For 8 crystals with the wurtzite structure, the density and band gap were calculated with PBE, using VASP, and the results are collected in the table. The column of mean atomic mass comes from the formula, not from the calculations.

```
crystal  density (g/cm³)  band gap (eV)  mean atomic mass (u)
NaF                2.240           5.45                 20.99
BeTe               4.995           2.25                 68.31
PbSe               6.449           1.19                143.09
CdSe               5.305           0.54                 95.69
CsTl               3.337           0.00                168.64
ZrC                5.551           0.00                 51.62
AsF                4.686           0.00                 46.96
KSr                0.940           0.00                 63.36
```

For this set of crystals, knowing the band gap says little about the mean atomic mass.